## Results for crystals of three elements: elastic constant C12, elastic constant C11 and volume per atom

We calculated the elastic constant C12, elastic constant C11 and volume per atom of 8 crystals of three elements with LDA in the unnamed plane-wave code. The table reports the results.

```
crystal,structure,C12 (GPa),C11 (GPa),volume per atom (Å³)
In4SbAs3,P-43m,45,78.3,28.860
CePdSn,half-Heusler,67,167.8,23.647
Na2MgZn,P6_3/mmc,25,35.4,23.606
Si4Ge3C,P-43m,71,170.3,17.521
Na2PdC2,P-3m1,25,52.2,16.954
WMo2C3,P-6m2,240,701.7,10.047
Ti3InN4,Pm-3m,171,488.9,9.940
NaCoO2,R-3m,107,367.6,8.880
```

On the whole, the crystals with the higher elastic constant C12 are also those with the higher elastic constant C11. Averaged over the 3 crystals that contain sodium, the elastic constant C12 is 52 GPa. For the remaining crystals the mean is 119 GPa.